## Selected crystals of space group Imm2 that contain bismuth and their calculated formation energy, density and lattice parameter a

This table gives calculated values of the formation energy, density and lattice parameter a for 7 crystals of space group Imm2 that contain bismuth. The calculations used r2SCAN and were carried out in the unnamed plane-wave code. The column for mean atomic mass is derived from the composition of each crystal rather than from the calculations.

```
crystal      mean atomic mass (u)  formation energy (eV/atom)  density (g/cm³)   a (Å)
GeBi2Te2Se2                   129                     -0.1631             6.69  5.8928
TaNbBi2                       173                      0.4039            12.53  3.8036
Eu2MnCrBi4                    156                     -0.5467             9.07  4.5148
GeBi2Te3Se                    136                     -0.1015             6.74  6.0657
Sr2Ca2Bi2O                     98                     -1.7056             5.56  4.8321
ScGeBiTe2S2                    92                     -0.6528             5.39  5.5974
GaIn4Bi2P3                    104                     -0.1830             5.92  4.3222
```

When the crystals are arranged by their density, they appear in exactly the same order as when arranged by their mean atomic mass, without exception. The highest density in the table belongs to TaNbBi2, with 12.53 g/cm³. The lowest density is that of ScGeBiTe2S2, with 5.39 g/cm³.

It should be recognized that such calculations cannot determine whether every crystal listed can actually be prepared. Several are known only from theory.